Here I have collected ionisation energy and mean nearest-neighbour distance for 13 films that contain phosphorus. All values were calculated with r2SCAN, using the unnamed plane-wave code.

```
crystal,crystal structure,film,ionisation energy (eV),mean nearest-neighbour distance (Å)
Ca2PN3(001),Cmce,11.2 Å,4.241,1.878
AlGaPN(11-20),R3m,10.3 Å,4.636,1.941
MgSiP2(110),I-42d,4.1 Å,5.853,2.224
RhP2(100),P2_1/c,15.8 Å,5.348,2.230
AlGa4P5(100),Imm2,3.9 Å,5.933,2.278
RuPSe(010),P2_1/c,11.8 Å,4.873,2.340
AlGa2In2P5(010),Cm,6.0 Å,5.604,2.379
AlGaIn2P4(010),Cm,8.1 Å,5.647,2.390
Al3In3Sb2AsP3(10-10),P31m,12.6 Å,4.872,2.485
InP(10-10),wurtzite,7.1 Å,5.405,2.498
In5AsP4(11-20),R3m,4.2 Å,5.551,2.500
In3AsP2(11-20),P3m1,6.2 Å,5.325,2.552
Sr2Au2AsP(11-20),P-6m2,8.8 Å,3.770,2.665
```

Sr2Au2AsP(11-20) has the largest mean nearest-neighbour distance here, at 2.665 Å, and Ca2PN3(001) the smallest, at 1.878 Å. Knowing the mean nearest-neighbour distance of a crystal here says little about its ionisation energy.